For 9 crystals of space group Amm2 that contain antimony, the density, mean nearest-neighbour distance and formation energy were calculated with PET-MAD-S 1.6 in UPET. The results are given below.

| crystal | density (g/cm³) | mean nearest-neighbour distance (Å) | formation energy (eV/atom) |
|---|---|---|---|
| In4Sb3As | 5.615 | 2.7402 | -0.2564 |
| Al4Sb3As | 4.088 | 2.5807 | -0.3230 |
| AlIn3Sb4 | 5.312 | 2.7501 | -0.2333 |
| Al12SbAsP10 | 2.689 | 2.3853 | -0.6625 |
| Ga4Sb3As | 5.456 | 2.5636 | -0.2676 |
| Al4SbAsP2 | 3.275 | 2.4352 | -0.5263 |
| AlGa3Sb2P2 | 4.606 | 2.4693 | -0.3292 |
| Al3In3Sb2AsP3 | 4.466 | 2.5088 | -0.3969 |
| Y4Mg2Ge3Sb | 5.290 | 2.8083 | -0.8811 |

At 2.8083 Å, the mean nearest-neighbour distance of Y4Mg2Ge3Sb is the largest in the set. The mean nearest-neighbour distance of Al12SbAsP10, 2.3853 Å, is the smallest. Ranked by mean nearest-neighbour distance, the crystals largely follow the same ranking in density, but the match is not exact. One exception is Al4Sb3As compared with AlGa3Sb2P2. Its mean nearest-neighbour distance of 2.5807 Å exceeds the 2.4693 Å of AlGa3Sb2P2, while its density of 4.088 g/cm³ is lower than the 4.606 g/cm³ of AlGa3Sb2P2. Y4Mg2Ge3Sb and In4Sb3As also run against the tendency. The mean nearest-neighbour distance of Y4Mg2Ge3Sb is larger, at 2.8083 Å compared with 2.7402 Å, but its density, 5.290 g/cm³, is lower than that of In4Sb3As (5.615 g/cm³).